In this table you will find 14 crystals of space group R-3m that contain oxygen. I computed their minimum direct gap, density and mean nearest-neighbour distance with r2SCAN, running GPAW 26.7.0. The mean atomic mass is taken from the formula, so it is not a calculated result like the rest of the table.

\begin{tabular}{lrrrr}
\hline
crystal & minimum direct gap (eV) & density (g/cm³) & mean atomic mass (u) & mean nearest-neighbour distance (Å) \\
\hline
K2MgC2O6 & 4.875 & 2.8 & 20.23 & 1.624 \\
AlCuO2 & 2.861 & 5.1 & 30.63 & 1.881 \\
MgGeO2 & 1.865 & 4.7 & 32.23 & 2.194 \\
Zn2Al3InO8 & 3.635 & 5.3 & 32.47 & 1.947 \\
Sc3Zn2InO8 & 3.631 & 5.0 & 36.32 & 2.048 \\
NaRhO2 & 1.766 & 6.0 & 39.47 & 2.155 \\
YCuO2 & 2.959 & 5.0 & 46.11 & 1.936 \\
CoAgO2 & 0.684 & 7.9 & 49.70 & 2.082 \\
Ba3Nb2O8 & 5.398 & 5.3 & 55.83 & 2.025 \\
RhAgO2 & 0.336 & 8.4 & 60.69 & 2.196 \\
NaTlO2 & 1.174 & 8.0 & 64.84 & 2.340 \\
LuAgO2 & 3.304 & 8.4 & 78.71 & 2.109 \\
SrHgO2 & 3.289 & 6.5 & 80.05 & 2.111 \\
BaHgO2 & 3.074 & 6.4 & 92.48 & 2.157 \\
\hline
\end{tabular}

On the whole, crystals with a higher density also have a higher mean atomic mass, though the rule is not strict. I would point to RhAgO2 and BaHgO2 as a case that goes against this. Although RhAgO2 has the higher density (8.4 g/cm³, compared with 6.4 g/cm³), its mean atomic mass (60.69 u) is lower than that of BaHgO2 (92.48 u). For BaHgO2 the mean atomic mass is larger than for RhAgO2, yet the density is lower. I attribute this to the larger volume per atom of BaHgO2: 24.1 Å³, compared with 12.0 Å³. If I average the density over the 3 crystals that contain silver, I get 8.2 g/cm³. For the rest the mean is 5.5 g/cm³.